Barium-doped crystals: distance to the site's neighbours, maximum gap near the Fermi level and change in volume per atom

For 20 barium-doped crystals we calculated the distance to the site's neighbours, maximum gap near the Fermi level and change in volume per atom with PBEsol, running VASP, and the results are summarised below.

| crystal | crystal structure | defect | mean distance to neighbours (Å) | max. gap near the Fermi level (eV) | change in volume (%) |
|---|---|---|---|---|---|
| SrPb3Se2S2 | R-3m | Ba-doped, cell of 32 atoms | 3.1636 | 0.609 | 1.16 |
| RbMgH3 | cubic perovskite | Ba-doped, cell of 40 atoms | 2.7887 | 2.071 | 2.19 |
| K4CdAs2 | R-3m | Ba-doped, cell of 28 atoms | 3.7290 | 0.609 | -0.41 |
| K3Au3Sb2 | R-3m | Ba-doped, cell of 32 atoms | 3.6405 | 0.861 | -0.63 |
| KZnF3 | cubic perovskite | Ba-doped, cell of 40 atoms | 2.8119 | 3.503 | 3.16 |
| LaCrO3 | R-3c | Ba-doped, cell of 40 atoms | 2.7388 | 1.255 | 0.08 |
| CaHF | half-Heusler | Ba-doped, cell of 24 atoms | 2.5503 | 3.986 | 6.30 |
| CsRbPtI6 | F-43m | Ba-doped, cell of 36 atoms | 3.8078 | 0.295 | -2.53 |
| Rb2Pt3S4 | Fmmm | Ba-doped, cell of 36 atoms | 3.7398 | 1.197 | -1.34 |
| Rb2PdCl6 | Fm-3m | Ba-doped, cell of 36 atoms | 3.3339 | 1.179 | -2.82 |
| Sr2ZrSnO6 | I4/m | Ba-doped, cell of 30 atoms | 2.7990 | 4.054 | 1.22 |
| Y2TaNbO8 | C2 | Ba-doped, cell of 24 atoms | 2.5773 | 3.624 | 5.88 |
| LiLa4AuO8 | Cmmm | Ba-doped, cell of 28 atoms | 2.5637 | 1.663 | 2.42 |
| ZrTi2Pb3O9 | Pm | Ba-doped, cell of 30 atoms | 2.7457 | 2.114 | -0.25 |
| Rb2Ca2SbAs | P4mm | Ba-doped, +1.5% biaxial strain in the (001) plane, cell of 24 atoms | 4.0237 | 1.260 | -0.02 |
| KMgP | P4/nmm | Ba-doped, cell of 24 atoms | 3.5446 | 1.668 | 0.27 |
| Rb3CuO2 | P2_1/c | Ba-doped, cell of 24 atoms | 2.6124 | 1.201 | 3.37 |
| KNiF3 | cubic perovskite | Ba-doped, cell of 30 atoms | 2.7924 | 1.185 | 3.13 |
| Sr3Sc2O6 | I4/mmm | Ba-doped, cell of 33 atoms | 2.6922 | 2.375 | 1.64 |
| NaLiNb2O6 | R3 | Ba-doped, cell of 40 atoms | 2.6523 | 2.467 | 4.71 |

Crystals with a larger change in volume per atom tend to have a larger maximum gap near the Fermi level as well. The tendency does not hold for Ba-doped KNiF3 against Ba-doped ZrTi2Pb3O9: the change in volume per atom is larger for Ba-doped KNiF3 (3.13 % against -0.25 %), whereas its maximum gap near the Fermi level is smaller (1.185 eV against 2.114 eV). Likewise, Ba-doped Rb3CuO2 has a larger change in volume per atom than Ba-doped Sr2ZrSnO6 (3.37 % and 1.22 % respectively), although the maximum gap near the Fermi level of Ba-doped Rb3CuO2, 1.201 eV, is smaller than that of Ba-doped Sr2ZrSnO6, 4.054 eV. Ba-doped KZnF3 and Ba-doped KNiF3 have nearly the same change in volume per atom (3.16 % and 3.13 %) but clearly different maximum gaps near the Fermi level (3.503 eV and 1.185 eV). Of these crystals, Ba-doped Sr2ZrSnO6 has the largest maximum gap near the Fermi level, at 4.054 eV, whilst Ba-doped CsRbPtI6 has the smallest maximum gap near the Fermi level, at 0.295 eV.